# Table of maximum atomic spin moment and maximum gap near the Fermi level for point defects in crystals that contain nitrogen

For 8 point defects in crystals that contain nitrogen, the table gives the maximum atomic spin moment and maximum gap near the Fermi level as calculated with HSE03 in the unnamed code. All structures here are relaxed beforehand with PBE.

```json
[
  {"crystal": "Si3Ge3N8", "crystal structure": "Pm", "defect": "16.7% Al", "max. spin moment of an atom (μB)": 0.258, "max. gap near the Fermi level (eV)": 3.73},
  {"crystal": "YSc2Al2InN6", "crystal structure": "P1", "defect": "5.56% C", "max. spin moment of an atom (μB)": 0.411, "max. gap near the Fermi level (eV)": 1.71},
  {"crystal": "ZnAl6SiN8", "crystal structure": "Pm", "defect": "N vacancy (site 6 of 6), cell of 31 atoms", "max. spin moment of an atom (μB)": 0.080, "max. gap near the Fermi level (eV)": 2.36},
  {"crystal": "Y2Al2GaInN6", "crystal structure": "P1", "defect": "16.7% Ti", "max. spin moment of an atom (μB)": 0.608, "max. gap near the Fermi level (eV)": 2.88},
  {"crystal": "Ge2SiN4", "crystal structure": "Cc", "defect": "Ge vacancy (site 1 of 2), cell of 27 atoms", "max. spin moment of an atom (μB)": 0.587, "max. gap near the Fermi level (eV)": 1.40},
  {"crystal": "ScAlInN3", "crystal structure": "Cc", "defect": "Zn-doped, cell of 36 atoms", "max. spin moment of an atom (μB)": 0.394, "max. gap near the Fermi level (eV)": 2.29},
  {"crystal": "BaCa3Zn2N4", "crystal structure": "Amm2", "defect": "C-doped, cell of 30 atoms", "max. spin moment of an atom (μB)": 0.195, "max. gap near the Fermi level (eV)": 0.64},
  {"crystal": "AlGa2N3", "crystal structure": "P6_3mc", "defect": "Pb-doped, cell of 36 atoms", "max. spin moment of an atom (μB)": 0.209, "max. gap near the Fermi level (eV)": 1.36}
]
```

Si3Ge3N8 with 16.7% Al has the largest maximum gap near the Fermi level in the table, 3.73 eV, and C-doped BaCa3Zn2N4 has the smallest maximum gap near the Fermi level, 0.64 eV. Knowing the maximum gap near the Fermi level of a crystal in this table tells us little about its maximum atomic spin moment.